Using MACE 0.3.16 at the MACE-MPA-0 level, the mean nearest-neighbour distance and formation energy were computed for 19 crystals that contain strontium, and the table below reports them. While the other values are calculated, the mean atomic mass is simply obtained from the chemical formula.

<table>
<tr><th>crystal</th><th>structure</th><th>mean nearest-neighbour distance (Å)</th><th>formation energy (eV/atom)</th><th>mean atomic mass (u)</th></tr>
<tr><td>BaSrZrHfO6</td><td>P4/mmm</td><td>2.260</td><td>-3.444</td><td>59.07</td></tr>
<tr><td>SrTiO3</td><td>R3c</td><td>2.046</td><td>-3.298</td><td>36.70</td></tr>
<tr><td>SrTiO3</td><td>Imma</td><td>2.108</td><td>-3.296</td><td>36.70</td></tr>
<tr><td>Sr2ZrNbO6</td><td>P4/m</td><td>2.185</td><td>-3.130</td><td>45.54</td></tr>
<tr><td>Sr2NbAlO6</td><td>P4/mmm</td><td>2.108</td><td>-3.055</td><td>39.11</td></tr>
<tr><td>K2SrTa2O7</td><td>I4/mmm</td><td>2.171</td><td>-2.902</td><td>53.31</td></tr>
<tr><td>BaSrZrSnO6</td><td>P4_2/m</td><td>2.225</td><td>-2.880</td><td>53.09</td></tr>
<tr><td>SrNbO3</td><td>Cmcm</td><td>2.184</td><td>-2.795</td><td>45.70</td></tr>
<tr><td>Sr2LiReO6</td><td>I4/m</td><td>2.062</td><td>-2.492</td><td>46.44</td></tr>
<tr><td>Ba4SrSn5O15</td><td>P4/mmm</td><td>2.251</td><td>-2.331</td><td>58.82</td></tr>
<tr><td>Sr3CdPtO6</td><td>R-3c</td><td>2.237</td><td>-2.101</td><td>60.58</td></tr>
<tr><td>SrPbO2</td><td>P-3m1</td><td>2.591</td><td>-1.916</td><td>81.70</td></tr>
<tr><td>Sr2RuPbO6</td><td>C2/m</td><td>2.181</td><td>-1.862</td><td>57.95</td></tr>
<tr><td>Sr2CuTeO2</td><td>P4/mmm</td><td>2.457</td><td>-1.838</td><td>66.40</td></tr>
<tr><td>Sr2TlAsCl2</td><td>P-6m2</td><td>3.137</td><td>-1.474</td><td>87.57</td></tr>
<tr><td>SrCuSO</td><td>Pmmm</td><td>2.341</td><td>-1.265</td><td>49.81</td></tr>
<tr><td>SrLi2Nb2S7</td><td>I4/mmm</td><td>2.497</td><td>-1.077</td><td>42.64</td></tr>
<tr><td>SrNi2As2</td><td>I4/mmm</td><td>2.554</td><td>-0.664</td><td>70.97</td></tr>
<tr><td>SrZn2Sb2</td><td>P-4m2</td><td>2.834</td><td>-0.204</td><td>92.38</td></tr>
</table>

Looking at the formation energy column, SrZn2Sb2 stands at the top with -0.204 eV/atom, whereas BaSrZrHfO6, at -3.444 eV/atom, has the lowest formation energy of the table. For most pairs of crystals in the table, the one whose formation energy is higher also has the larger mean nearest-neighbour distance. The comparison between Sr2LiReO6 and BaSrZrHfO6 departs from this pattern, since Sr2LiReO6 has the higher formation energy, -2.492 eV/atom against -3.444 eV/atom, while its mean nearest-neighbour distance is smaller, 2.062 Å against 2.260 Å. Likewise, SrCuSO has a higher formation energy than SrPbO2 (-1.265 eV/atom against -1.916 eV/atom), and still the mean nearest-neighbour distance of SrCuSO is smaller, with 2.341 Å compared with 2.591 Å. Averaged over the 15 crystals that contain oxygen, the formation energy is -2.574 eV/atom. For the rest of the table the mean is -0.855 eV/atom.

These calculations leave open whether all the crystals can be made, since some of them have so far existed only on paper.